Films that contain tin: calculated density of states near the Fermi level and mean nearest-neighbour distance

Using SIESTA with PBEsol, we computed the density of states near the Fermi level and mean nearest-neighbour distance of 7 films that contain tin, and the table reports the results.

```
crystal            crystal structure                     film  DOS within 0.2 eV of the Fermi level (states/eV per atom)  mean nearest-neighbour distance (Å)
Ni2PtSn(110)                       –   8 Å, Sn at the surface                                                       1.10                                2.575
Li2Au2SnSb(10-10)                  –   8 Å, Sb at the surface                                                       0.26                                2.764
Hf5Ga4Sn6(0001)                    –  13 Å, Ga at the surface                                                       0.51                                2.858
Al3Cu5Sn2(110)                     –  10 Å, Sn at the surface                                                       0.28                                2.567
AuSn4(001)                         –  10 Å, Sn at the surface                                                       0.47                                2.803
Li2AgSn(110)                   F-43m                    7.0 Å                                                       0.42                                2.714
Li3ZnSn(11-20)                   R3m                    9.1 Å                                                       0.25                                2.658
```

Of all entries, Ni2PtSn(110) shows the highest density of states near the Fermi level and Li3ZnSn(11-20) the lowest, at 1.10 states/eV per atom and 0.25 states/eV per atom respectively. Sorting the crystals by density of states near the Fermi level does not bring any clear order into their mean nearest-neighbour distances. A mean density of states near the Fermi level of 0.31 states/eV per atom is found for the 3 crystals that contain lithium, compared with 0.59 states/eV per atom for the rest.